Tellurium-doped crystals: gap between filled and empty levels, substitution energy and distance to the site's neighbours

The table lists the gap between filled and empty levels, substitution energy and distance to the site's neighbours of 8 tellurium-doped crystals, all calculated with r2SCAN in VASP.

| crystal | crystal structure | defect | gap between filled and empty levels (eV) | substitution energy (eV) | mean distance to neighbours (Å) |
|---|---|---|---|---|---|
| In2SbAs | P-4m2 | Te-doped, cell of 32 atoms | 0.000 | 0.293 | 2.9567 |
| Al4SbAsP2 | R3m | Te-doped, cell of 32 atoms | 0.000 | 0.228 | 2.6813 |
| Sr4As2O | I4/mmm | Te-doped, cell of 35 atoms | 0.000 | 0.191 | 3.4917 |
| Al2In3As5 | Cm | Te-doped, cell of 30 atoms | 0.000 | 1.103 | 2.8382 |
| Mo3Se4 | R-3 | Te-doped, cell of 28 atoms | 0.030 | 0.534 | 2.7397 |
| Cd4Se3S | P3m1 | Te-doped, cell of 32 atoms | 0.995 | 0.540 | 2.7819 |
| VTl3Se4 | I-43m | Te-doped, cell of 32 atoms | 1.658 | 0.583 | 2.5168 |
| CdZnS2 | P3m1 | Te-doped, cell of 36 atoms | 1.846 | 0.706 | 2.6603 |

Consider Te-doped Al4SbAsP2 and Te-doped CdZnS2: the distances to the site's neighbours are nearly equal, 2.6813 Å and 2.6603 Å, but the gaps between filled and empty levels are 0.000 eV and 1.846 eV. Taken over the whole table, a smaller gap between filled and empty levels is mostly found together with a larger distance to the site's neighbours. An exception is Te-doped Cd4Se3S against Te-doped Al4SbAsP2: Te-doped Cd4Se3S has the larger distance to the site's neighbours of the two (2.7819 Å against 2.6813 Å), yet its gap between filled and empty levels of 0.995 eV is larger than that of Te-doped Al4SbAsP2 (0.000 eV). On average, the gap between filled and empty levels is 0.000 eV for the 4 crystals that contain arsenic and 1.132 eV for the rest.

Here every defect is neutral, and atoms are exchanged with the pure elements when the energies are computed.